Calculated density, volume per atom and band gap of crystals of space group Immm that contain oxygen

The following values of the density, volume per atom and band gap refer to 11 crystals of space group Immm that contain oxygen and were obtained from RPBE calculations performed with SIESTA 5.4.2. While the other quantities are calculated, the mean atomic mass is fixed by the chemical formula.

| crystal | density (g/cm³) | volume per atom (Å³) | mean atomic mass (u) | band gap (eV) |
|---|---|---|---|---|
| HfSi2GeO8 | 6.05 | 9.9 | 36.3 | 1.741 |
| HfTiSi2O8 | 5.64 | 10.1 | 34.2 | 1.338 |
| HfSi2SnO8 | 6.28 | 10.6 | 40.1 | 1.824 |
| ZrHfSi2O8 | 5.89 | 10.7 | 37.8 | 1.515 |
| ZrSi2SnO8 | 5.11 | 10.7 | 32.8 | 1.767 |
| Li2PdO2 | 4.54 | 11.1 | 30.5 | 1.028 |
| HfTi3O8 | 5.46 | 11.4 | 37.5 | 1.901 |
| La3Si2N3O4 | 6.46 | 12.4 | 48.2 | 0.995 |
| La3Ge2N3O4 | 6.82 | 13.6 | 55.7 | 0.000 |
| La3Ti2N3O4 | 6.18 | 13.9 | 51.5 | 0.993 |
| La3Sn2N3O4 | 6.76 | 15.6 | 63.3 | 0.737 |

With 15.6 Å³, La3Sn2N3O4 shows the largest volume per atom of the set, while HfSi2GeO8, with 9.9 Å³, shows the smallest. Taken as a whole, the data suggest that a larger volume per atom is usually accompanied by a higher mean atomic mass. An exception is Li2PdO2 compared with HfSi2GeO8: its volume per atom is larger, 11.1 Å³ against 9.9 Å³, yet its mean atomic mass, 30.5 u, is lower than the 36.3 u of HfSi2GeO8.

Calculations with RPBE typically yield band gaps below the measured ones.